# Values of mean nearest-neighbour distance and density for crystals of space group P6_3 that contain sulfur

The table below holds the mean nearest-neighbour distance and density of 6 crystals of space group P6_3 that contain sulfur. All values were calculated with PBE in Quantum ESPRESSO.

```
crystal	mean nearest-neighbour distance (Å)	density (g/cm³)
KLiSO4	1.758	2.3
CsLiSO4	1.805	3.3
Y3AlNiS7	2.430	3.9
RbLiSO4	1.779	2.8
LiAgSO4	1.711	3.7
NaLiSO4	1.691	2.2
```

At the extremes of mean nearest-neighbour distance stand Y3AlNiS7 with 2.430 Å and NaLiSO4 with 1.691 Å. A higher density mostly goes with a larger mean nearest-neighbour distance. The tendency does not hold for LiAgSO4 and RbLiSO4: the density of LiAgSO4 is higher (3.7 g/cm³ against 2.8 g/cm³), but its mean nearest-neighbour distance, 1.711 Å, is smaller than that of RbLiSO4, 1.779 Å.